We list 8 crystals that contain selenium in the table below. Each row shows the formation energy, mean nearest-neighbour distance, basal-plane product of resistivity and mean free path and density of one crystal. These values were computed with PBEsol in VASP.

```
crystal            formation energy (eV/atom)  mean nearest-neighbour distance (Å)  basal-plane product of resistivity and mean free path (×10⁻¹⁶ Ω m²)  density (g/cm³)
ScSe (NiAs type)                      -1.6764                               2.7159                                                                17.94            5.163
TaInSe2 (P-6m2)                       -0.6627                               2.6674                                                                22.10            8.187
KNi2Se2 (I4/mmm)                      -0.5390                               2.5424                                                                10.22            5.419
VSe (NiAs type)                       -0.5046                               2.5558                                                                21.55            6.467
PdTeSe (P3m1)                         -0.3563                               2.5982                                                                12.15            8.094
NiSe (NiAs type)                      -0.2993                               2.4645                                                                10.77            7.756
TlNi2Se2 (I4/mmm)                     -0.2733                               2.5347                                                                 9.69            8.351
AlCu2Se2 (I4/mmm)                     -0.0648                               2.5878                                                                16.19            6.022
```

Crystals with a larger mean nearest-neighbour distance mostly have a larger basal-plane product of resistivity and mean free path as well. PdTeSe and VSe form an exception. PdTeSe has the larger mean nearest-neighbour distance of the two, with 2.5982 Å against 2.5558 Å. Its basal-plane product of resistivity and mean free path, however, is smaller, with 12.15 ×10⁻¹⁶ Ω m² against 21.55 ×10⁻¹⁶ Ω m².